Calculated values of maximum shift of a host atom and maximum gap near the Fermi level across selenium vacancies

The table below collects the maximum shift of a host atom and maximum gap near the Fermi level for 9 selenium vacancies. Every value comes from a PBE calculation carried out in VASP 6.6.1.

```
crystal	crystal structure	defect	max. shift of a host atom (Å)	max. gap near the Fermi level (eV)
RbLuSe2	R-3m	Se vacancy, cell of 27 atoms	0.06	1.6
ZnSe	zinc blende	Se vacancy, cell of 31 atoms	0.75	1.5
Zn3Se2S	P3m1	Se vacancy (site 2 of 2), cell of 23 atoms	1.04	1.3
Li2Se	Immm	Se vacancy, +0.5% biaxial strain in the (110) plane, cell of 23 atoms	0.02	1.1
Cd3Te2Se	P3m1	Se vacancy, cell of 23 atoms	0.80	0.9
GaTlSeS	–	Se vacancy, sheet, cell of 35 atoms	0.91	0.8
Cd2TeSe	P3m1	Se vacancy (site 3 of 3), cell of 35 atoms	0.86	0.4
BiSbSe3	–	Se vacancy (next to 2 Bi and 1 Sb), sheet, cell of 19 atoms	0.16	0.3
Ge3SnSe3S	R3m	Se vacancy (site 2 of 3), cell of 31 atoms	0.21	0.3
```

In this table, the maximum gap near the Fermi level and the maximum shift of a host atom show no clear relation to each other.